We calculate the band gap and effective electron mass of 15 crystals that contain zirconium with LDA, using VASP 6.6.1, and collect the values in the table below. A relaxation with PBE provides the crystal structures used here. The formula fixes the mean atomic mass, so this column does not depend on the calculations.

\begin{tabular}{lrrrr}
\hline
crystal & structure & mean atomic mass (u) & band gap (eV) & electron mass (mₑ) \\
\hline
ZrTiSn2O6 & Pmm2 & 47 & 1.50 & 0.334 \\
ZrHfGe2O8 & Cmm2 & 45 & 2.18 & 0.450 \\
Sr4ZrHfTi2O12 & I4/mmm & 45 & 2.25 & 0.619 \\
Sr2ZrSnO6 & P4/mbm & 48 & 2.63 & 0.376 \\
ZrHfSi2O8 & Cmm2 & 38 & 2.73 & 1.787 \\
Sr2ZrSnO6 & P4/mcc & 48 & 3.08 & 0.424 \\
ZrHfGe2O8 & P2 & 45 & 3.23 & 0.635 \\
ZrSiN2O & Cc & 33 & 3.24 & 2.286 \\
Zr4HfO10 & I4/m & 47 & 3.24 & 0.809 \\
BaZr2PbO6 & Amm2 & 62 & 3.32 & 0.628 \\
ZrS2O6 & Pa-3 & 28 & 3.38 & 1.099 \\
Sr2ZrSnO6 & C2/m & 48 & 3.74 & 0.497 \\
Sr4Zr3SnO12 & P4/m & 47 & 3.74 & 0.494 \\
ZrGe2O6 & C222 & 37 & 3.74 & 0.879 \\
ZrO2 & Pbcn & 41 & 4.15 & 1.372 \\
\hline
\end{tabular}

The effective electron mass ranges from 0.334 mₑ for ZrTiSn2O6 to 2.286 mₑ for ZrSiN2O. In most cases, a crystal with a higher mean atomic mass has a smaller effective electron mass. BaZr2PbO6 and ZrTiSn2O6 go against this tendency: BaZr2PbO6 has the higher mean atomic mass (62 u against 47 u), yet its effective electron mass is larger (0.628 mₑ against 0.334 mₑ).

As is usual for LDA, the calculated band gaps fall short of measured ones. The calculations do not establish that all of these crystals can be made. Several of them exist only in theory.